# Computed density of states near the Fermi level, minimum optical phonon frequency and volume per atom for a set of crystals of two elements

For 10 crystals of two elements, the density of states near the Fermi level, minimum optical phonon frequency and volume per atom were calculated with PBEsol, using GPAW. The results are given in the table below.

\begin{tabular}{lrrrr}
\hline
crystal & structure & DOS within 0.2 eV of the Fermi level (states/eV per atom) & min. optical phonon at Γ (cm⁻¹) & volume per atom (Å³) \\
\hline
BaMg4 & I4/mmm & 0.84 & 84.09 & 30.94 \\
LaSn3 & Cu3Au type & 0.58 & 59.30 & 26.50 \\
MgIn2 & I4/mmm & 0.44 & 54.04 & 23.28 \\
CaAl2 & I4/mmm & 0.46 & 171.77 & 21.65 \\
Ge7C & P-43m & 0.10 & 79.82 & 19.83 \\
AgAu3 & Cu3Au type & 0.27 & 89.55 & 17.08 \\
AlPt2 & I4/mmm & 0.37 & 74.14 & 14.47 \\
Ir3W & Cu3Au type & 0.68 & 113.34 & 14.32 \\
VIr & P4/mmm & 1.08 & 179.18 & 13.50 \\
SiC & Fmmm & 0.34 & 223.83 & 11.32 \\
\hline
\end{tabular}

Of the crystals in the table, BaMg4 has the largest volume per atom, at 30.94 Å³, and SiC has the smallest, at 11.32 Å³. In most cases, a larger volume per atom goes together with a lower minimum optical phonon frequency. One exception: CaAl2 has a larger volume per atom than AlPt2 (21.65 Å³ against 14.47 Å³), while the minimum optical phonon frequency of CaAl2 is higher (171.77 cm⁻¹ against 74.14 cm⁻¹). Another exception is BaMg4 compared with MgIn2. The volume per atom of BaMg4 is larger, at 30.94 Å³ versus 23.28 Å³, but its minimum optical phonon frequency (84.09 cm⁻¹) is higher than that of MgIn2 (54.04 cm⁻¹).